### Crystals that contain oxygen: maximum zone-centre phonon frequency without LO shift and elastic constant C12

Using SevenNet-0+D3(BJ) in SevenNet 0.13.0, the maximum zone-centre phonon frequency without LO shift and elastic constant C12 were calculated for 9 crystals that contain oxygen, and these values make up the table below.

```
crystal             max. phonon at Γ, no LO shift (cm⁻¹)  C12 (GPa)
AlInO3 (R3m)                                       661.7     185.59
NaZr2BiO6 (P4/mmm)                                 763.1      77.43
RbKSn2O3 (R-3m)                                    610.5      20.62
La2LuAlO6 (R-3)                                    700.6     132.13
Lu4P2O3 (P-6m2)                                    567.5      66.97
InAsO4 (P3_121)                                    842.7      16.05
In3BiO6 (R3)                                       557.4     137.10
Sc3BiO6 (R3)                                       627.2     131.35
Ti2N2O (I4/mmm)                                    651.4     200.51
```

There is no clear link between the maximum zone-centre phonon frequency without LO shift and the elastic constant C12 in the data collected here. Of all the crystals in the table, InAsO4 has the highest maximum zone-centre phonon frequency without LO shift at 842.7 cm⁻¹, while In3BiO6 has the lowest maximum zone-centre phonon frequency without LO shift at 557.4 cm⁻¹.